Change in volume per atom and substitution energy of zinc-doped crystals that contain selenium

Here we have 8 zinc-doped crystals that contain selenium, and the table gives their change in volume per atom and substitution energy as we calculate them with MACE-MPA-0 in MACE 0.3.16.

```
crystal      crystal structure                      defect  change in volume (%)  substitution energy (eV)
Cu3AsSe4                 I-42m  Zn-doped, cell of 32 atoms                 1.414                    -0.727
CaCu2SnSe4                 I-4  Zn-doped, cell of 32 atoms                 1.080                    -0.645
Co3Cu3Se2S4               P3m1  Zn-doped, cell of 36 atoms                 0.921                    -0.284
GaCd2CuSe4               I-42m  Zn-doped, cell of 32 atoms                 0.145                    -0.018
GaIn2Te2Se                P3m1  Zn-doped, cell of 24 atoms                -0.725                     0.109
SrYCuSe3                  Cmcm  Zn-doped, cell of 36 atoms                 0.181                     0.223
Ga2AgAsSe2               I-4m2  Zn-doped, cell of 30 atoms                -0.111                     0.274
InAgSe2                   R-3m  Zn-doped, cell of 28 atoms                -1.645                     0.599
```

If we scan the substitution energy column, Zn-doped InAgSe2 comes out on top and Zn-doped Cu3AsSe4 ends up at the bottom. Change in volume per atom and substitution energy tend to pull in opposite directions here: a larger change in volume per atom usually comes with a lower substitution energy. One exception shows up with Zn-doped SrYCuSe3 and Zn-doped GaCd2CuSe4: Zn-doped SrYCuSe3 has the larger change in volume per atom (0.181 % against 0.145 %), and still its substitution energy is higher, 0.223 eV against -0.018 eV. We get a mean substitution energy of -0.290 eV for the 5 crystals that contain copper and 0.327 eV for all the others.